### Band gap and effective electron mass for a set of crystals that contain chlorine

Listed: band gap and effective electron mass of 16 crystals that contain chlorine, computed with PBE in FLEUR MaX-R8.1. The geometries used here come from an earlier relaxation with PBEsol. The mean atomic mass is not a calculated result. It follows from the formula. Band gaps calculated with PBE are usually smaller than measured ones.

```
crystal                     mean atomic mass (u)  band gap (eV)  electron mass (mₑ)
Mg2BrCl3 (P-6m2)                           39.14          2.962               0.370
CsCdCl3 (cubic perovskite)                 70.33          1.836               0.251
K2CuAsCl6 (Fm-3m)                          42.94          0.445               0.347
Cs2NaInCl6 (Fm-3m)                         61.63          3.195               0.439
Cs2AlInBr2Cl4 (I4/mmm)                     70.92          2.315               0.386
Cs2AgSbCl6 (Fm-3m)                         70.81          1.222               0.358
KAg2Cl3 (Immm)                             60.20          1.621               0.334
Cs3RbCl4 (Im-3m)                           78.25          5.153               0.398
KCl (rock salt)                            37.27          5.264               0.446
LiAgCl2 (P4/mmm)                           46.43          1.347               0.304
KNaHCl (I-4m2)                             24.64          3.756               0.824
LuBi2ClO4 (P4/mmm)                         86.55          1.260               0.256
NaCl (rock salt)                           29.22          5.171               0.398
Mg3NCl3 (Pm-3m)                            27.61          2.486               0.249
Sr2ClF3 (R3m)                              44.61          6.073               0.502
Li2AgCl3 (Immm)                            38.02          2.655               0.438
```

- A tendency is seen: as the effective electron mass rises, the band gap mostly rises with it.
- Against this trend, the band gap of Cs2AgSbCl6 (1.222 eV) is smaller than that of Mg3NCl3 (2.486 eV), even though the effective electron mass of Cs2AgSbCl6 (0.358 mₑ) is larger than that of Mg3NCl3 (0.249 mₑ).
- Another exception is given by K2CuAsCl6 and CsCdCl3. The effective electron mass of K2CuAsCl6 is larger, at 0.347 mₑ against 0.251 mₑ, but its band gap of 0.445 eV is smaller than that of CsCdCl3, which is 1.836 eV.